### Crystals that contain lead and their calculated maximum atomic spin moment, density and volume per atom

Calculations with r2SCAN in VASP supply the maximum atomic spin moment, density and volume per atom of the 16 crystals that contain lead shown below. The column of mean atomic mass is derived from the chemical formulae rather than from the calculations.

| crystal | mean atomic mass (u) | max. spin moment of an atom (μB) | density (g/cm³) | volume per atom (Å³) |
|---|---|---|---|---|
| FePb2 (I4/mcm) | 157 | 3.00 | 11.35 | 22.93 |
| Fe2PtPb (F-43m) | 128 | 3.13 | 13.33 | 16.01 |
| FeGePb (P4_2/mcm) | 112 | 2.83 | 9.77 | 19.01 |
| MnPbTeS (R3m) | 105 | 4.43 | 6.88 | 25.46 |
| MnPbSbF (P4/nmm) | 101 | 4.08 | 7.60 | 22.00 |
| Fe3Pb (P4mm) | 94 | 2.91 | 10.29 | 15.12 |
| TaRuPb2O6 (P4/mmm) | 79 | 0.77 | 10.14 | 12.97 |
| NiWPb2O6 (Fm-3m) | 75 | 1.70 | 9.97 | 12.55 |
| TaFePb2O6 (Pmm2) | 75 | 4.12 | 9.43 | 13.16 |
| FePbO2 (P4/mmm) | 74 | 3.47 | 8.70 | 14.09 |
| RuPbO3 (cubic perovskite) | 71 | 1.59 | 9.53 | 12.42 |
| RuPbO3 (I4/mcm) | 71 | 1.35 | 9.55 | 12.38 |
| CuPb2TeO6 (I4/m) | 70 | 0.67 | 9.00 | 12.94 |
| CrPbO3 (cubic perovskite) | 61 | 2.19 | 8.90 | 11.46 |
| Sr2CrPbO6 (Fm-3m) | 53 | 2.08 | 6.74 | 13.06 |
| Mo3PbO8 (Immm) | 52 | 1.51 | 6.87 | 12.55 |

The values of maximum atomic spin moment lie between 0.67 μB, found for CuPb2TeO6, and 4.43 μB, found for MnPbTeS. Taken as a whole, the table shows a larger volume per atom for crystals whose maximum atomic spin moment is larger. An exception is found in CrPbO3 and TaRuPb2O6. The maximum atomic spin moment of CrPbO3 is larger (2.19 μB against 0.77 μB), but its volume per atom, at 11.46 Å³, is smaller than that of TaRuPb2O6, at 12.97 Å³. A further exception is found in TaFePb2O6 and FePb2: TaFePb2O6 has the larger maximum atomic spin moment (4.12 μB against 3.00 μB), yet its volume per atom (13.16 Å³) is smaller than that of FePb2 (22.93 Å³). The volume per atom of MnPbSbF is 22.00 Å³, that of TaFePb2O6 is 13.16 Å³, even though the two crystals hardly differ in maximum atomic spin moment (4.08 μB and 4.12 μB).